Density of states near the Fermi level, substitution energy and distance to the site's neighbours across point defects in crystals that contain germanium

For 8 point defects in crystals that contain germanium we calculated the density of states near the Fermi level, substitution energy and distance to the site's neighbours with PBEsol in Quantum ESPRESSO 7.5, and the results are gathered in the table below.

| crystal | crystal structure | defect | DOS within 0.4 eV of the Fermi level (states/eV per atom) | substitution energy (eV) | mean distance to neighbours (Å) |
|---|---|---|---|---|---|
| Ti2SiGe | Pmmm | In-doped, cell of 32 atoms | 0.642 | 1.21 | 2.822 |
| TiPdGe | P-62m | Sb-doped, cell of 27 atoms | 0.603 | 0.62 | 2.677 |
| Pd6SiGe2 | P-6 | Al-doped, cell of 27 atoms | 0.265 | −0.49 | 2.524 |
| CdGeP2 | R3m | In-doped, cell of 28 atoms | 0.235 | −0.59 | 2.594 |
| WSiGe | P4/nmm | As-doped, cell of 24 atoms | 0.221 | 1.05 | 2.668 |
| PdPtGe | Amm2 | As-doped, cell of 27 atoms | 0.178 | 0.73 | 2.554 |
| Si4GeC3 | P-43m | B-doped, cell of 32 atoms | 0.178 | −1.88 | 1.918 |
| Ge3Pb | P-4m2 | As-doped, cell of 32 atoms | 0.169 | −0.30 | 2.529 |

As a rule of thumb for this table, a higher substitution energy goes along with a larger distance to the site's neighbours, though not in every case. The tendency does not hold for As-doped Ge3Pb and In-doped CdGeP2. Although the substitution energy of As-doped Ge3Pb is higher (−0.30 eV against −0.59 eV), its distance to the site's neighbours is smaller than that of In-doped CdGeP2 (2.529 Å against 2.594 Å). Looking at the distance to the site's neighbours, the values span from 1.918 Å for B-doped Si4GeC3 to 2.822 Å for In-doped Ti2SiGe. The defect energies are for neutral defects, with the atoms exchanged with the pure elements.